This entry covers 13 films with (010) faces. Their mean nearest-neighbour distance, electron affinity and band gap were calculated with PBEsol, using VASP 6.6.1.

```json
[
  {"crystal": "ScOF(010)", "crystal structure": "P2_1/c", "film": "10.2 Å", "mean nearest-neighbour distance (Å)": 2.02, "electron affinity (eV)": 1.135, "band gap (eV)": 2.679},
  {"crystal": "LaCN2Cl(010)", "crystal structure": "P2_1/m", "film": "4.0 Å", "mean nearest-neighbour distance (Å)": 1.78, "electron affinity (eV)": 2.809, "band gap (eV)": 3.677},
  {"crystal": "HfGeO4(010)", "crystal structure": "P2_1/m", "film": "7.8 Å", "mean nearest-neighbour distance (Å)": 1.81, "electron affinity (eV)": 3.390, "band gap (eV)": 3.971},
  {"crystal": "Li2ZnGeO4(010)", "crystal structure": "C2/m", "film": "5.8 Å", "mean nearest-neighbour distance (Å)": 1.87, "electron affinity (eV)": 3.590, "band gap (eV)": 2.691},
  {"crystal": "MgCdHgTe3(010)", "crystal structure": "Imm2", "film": "4.6 Å", "mean nearest-neighbour distance (Å)": 2.74, "electron affinity (eV)": 3.746, "band gap (eV)": 1.649},
  {"crystal": "Au2S3(010)", "crystal structure": "Fdd2", "film": "3.5 Å", "mean nearest-neighbour distance (Å)": 2.18, "electron affinity (eV)": 3.801, "band gap (eV)": 1.548},
  {"crystal": "MgCdSe2(010)", "crystal structure": "Pmn2_1", "film": "8.5 Å", "mean nearest-neighbour distance (Å)": 2.56, "electron affinity (eV)": 4.052, "band gap (eV)": 2.111},
  {"crystal": "As2Te2S(010)", "crystal structure": "Cm", "film": "3.9 Å", "mean nearest-neighbour distance (Å)": 2.44, "electron affinity (eV)": 4.145, "band gap (eV)": 1.225},
  {"crystal": "AlInAsP(010)", "crystal structure": "Cc", "film": "12.2 Å", "mean nearest-neighbour distance (Å)": 2.42, "electron affinity (eV)": 4.161, "band gap (eV)": 1.153},
  {"crystal": "MgCd3Se2S2(010)", "crystal structure": "Cm", "film": "10.5 Å", "mean nearest-neighbour distance (Å)": 2.49, "electron affinity (eV)": 4.246, "band gap (eV)": 1.715},
  {"crystal": "Zn2CdHg3Te6(010)", "crystal structure": "Cm", "film": "20.1 Å", "mean nearest-neighbour distance (Å)": 2.69, "electron affinity (eV)": 4.350, "band gap (eV)": 0.619},
  {"crystal": "CdBiS2Br(010)", "crystal structure": "C2/m", "film": "6.0 Å", "mean nearest-neighbour distance (Å)": 2.59, "electron affinity (eV)": 4.591, "band gap (eV)": 0.962},
  {"crystal": "TaVO5(010)", "crystal structure": "P2_1/m", "film": "9.3 Å", "mean nearest-neighbour distance (Å)": 1.79, "electron affinity (eV)": 5.287, "band gap (eV)": 1.089}
]
```

The electron affinity ranges from 1.135 eV for ScOF(010) to 5.287 eV for TaVO5(010). In this table, the band gap tends to be smaller where the electron affinity is larger. HfGeO4(010) has a larger electron affinity than ScOF(010), at 3.390 eV against 1.135 eV. Yet its band gap is larger, at 3.971 eV against 2.679 eV. MgCdSe2(010) and MgCdHgTe3(010) form a further exception. MgCdSe2(010) has the larger electron affinity, 4.052 eV against 3.746 eV, yet its band gap is larger, 2.111 eV against 1.649 eV.